# Table of mean nearest-neighbour distance and density for crystals of space group Cm

This entry covers 19 crystals of space group Cm. Their mean nearest-neighbour distance and density come from PBE calculations run in GPAW 26.7.0. The mean atomic mass needs no calculation, since the formula alone fixes it.

| crystal | mean nearest-neighbour distance (Å) | density (g/cm³) | mean atomic mass (u) |
|---|---|---|---|
| Bi3Sb | 3.047 | 8.7 | 187 |
| In4Se2SCl | 2.788 | 4.9 | 86 |
| GaIn3Sb4 | 2.777 | 5.4 | 113 |
| Cd8Te3Se5 | 2.713 | 5.5 | 105 |
| Cs2Cu2I3Cl3 | 2.674 | 4.0 | 88 |
| Ag2Sb2Te3S3 | 2.589 | 5.2 | 94 |
| AlIn3As4 | 2.575 | 5.0 | 84 |
| AlGa5As6 | 2.491 | 4.8 | 69 |
| Al6SbAs4P | 2.462 | 3.5 | 51 |
| CuAgGeSe3 | 2.450 | 5.5 | 80 |
| MnZnPI | 2.427 | 4.4 | 70 |
| Al5InAs2P4 | 2.423 | 3.2 | 44 |
| In3AsPN | 2.341 | 5.5 | 77 |
| Li2TiCu2S4 | 2.329 | 3.1 | 35 |
| Si7Ge2C | 2.205 | 3.2 | 35 |
| TaNb5C5 | 2.149 | 8.7 | 64 |
| Si3Ge2PbC2 | 2.113 | 5.5 | 58 |
| HfSi3Ge2N8 | 1.886 | 6.1 | 37 |
| Si5GeC4 | 1.857 | 3.5 | 26 |

In general, where the mean nearest-neighbour distance is larger, the mean atomic mass is higher too, with some exceptions. Al6SbAs4P and In3AsPN go against this: Al6SbAs4P has a mean nearest-neighbour distance of 2.462 Å and In3AsPN one of 2.341 Å, but the mean atomic mass is 51 u for Al6SbAs4P and 77 u for In3AsPN, so that of Al6SbAs4P is lower. Of all the crystals listed, Bi3Sb comes out with the largest mean nearest-neighbour distance (3.047 Å), while Si5GeC4 has the smallest (1.857 Å). Calculations of this type leave open whether every one of these crystals can be made, and some have only ever existed on paper.